### Results for crystals that contain gallium: formation energy, elastic constant C13 and bulk modulus

For 10 crystals that contain gallium, the formation energy, elastic constant C13 and bulk modulus were calculated with PET-OMAD-S in UPET. The results are given below.

| crystal | structure | formation energy (eV/atom) | C13 (GPa) | bulk modulus (GPa) |
|---|---|---|---|---|
| BaGa2 | P4/nmm | -0.455 | 17 | 24.1 |
| GaIn4Sb5 | R3m | -0.073 | 25 | 42.0 |
| Ga2In2Sb3P | P3m1 | -0.109 | 25 | 49.1 |
| Li2AlGa2As | P3m1 | -0.272 | 26 | 51.6 |
| GaAs | wurtzite | -0.307 | 28 | 65.0 |
| Ga2In4Sb3P3 | P3m1 | -0.134 | 30 | 52.7 |
| Ga7Sb3AsP3 | R3 | -0.241 | 31 | 62.0 |
| GaAlAs2 | P-4m2 | -0.369 | 49 | 65.2 |
| Al4Ga2As3N3 | P3m1 | -0.404 | 71 | 97.2 |
| Sc6GaN7 | R-3m | -1.820 | 84 | 191.5 |

In general, a higher bulk modulus goes with a higher elastic constant C13 in this table. The tendency does not hold for GaAs and Ga2In4Sb3P3. Although GaAs has a higher bulk modulus (65.0 GPa against 52.7 GPa), its elastic constant C13 is lower (28 GPa against 30 GPa). At 84 GPa, the elastic constant C13 of Sc6GaN7 is the highest in the set. The elastic constant C13 of BaGa2, 17 GPa, is the lowest.